The table below collects the density and volume per atom for 10 crystals that contain strontium, computed with SevenNet-0 in SevenNet. Mean atomic mass is different: there is no calculation behind it, just the chemical formula.

```
crystal	density (g/cm³)	volume per atom (Å³)	mean atomic mass (u)
SrF2 (Pnma)	4.5	15.38	41.9
Sr2CrSnO6 (Fm-3m)	5.7	12.81	44.2
Sr3HfF10 (Pmmm)	5.4	13.89	45.1
Sr2ZnN2 (I4/mmm)	4.6	19.46	53.7
SrAuBi (P6_3/mmc)	8.8	31.03	164.5
SrFe2As2 (I4/mmm)	6.3	18.41	69.8
Sr3HfRuO7 (I4mm)	6.3	14.35	54.5
SrRu2As2 (I4/mmm)	7.3	20.13	87.9
SrBi2O6 (P-31m)	6.7	16.62	66.8
Sr2FeCuSO3 (P4/nmm)	5.1	15.31	46.8
```

If we look down the volume per atom column, SrAuBi has the largest volume per atom, 31.03 Å³, while Sr2CrSnO6 has the smallest volume per atom, 12.81 Å³. Broadly, crystals with a higher mean atomic mass also have a larger volume per atom, though not every pair follows this. Not every pair fits. With 45.1 u, Sr3HfF10 has a higher mean atomic mass than SrF2 (41.9 u), and still its volume per atom of 13.89 Å³ is smaller than that of SrF2, 15.38 Å³. A further pair goes against the trend. Comparing SrBi2O6 with Sr2ZnN2, the mean atomic mass is 66.8 u against 53.7 u, so SrBi2O6 has the higher mean atomic mass, while its volume per atom comes out smaller: 16.62 Å³ against 19.46 Å³. Averaging the volume per atom over the 4 crystals that contain oxygen gives 14.77 Å³. Over the others it gives 19.72 Å³.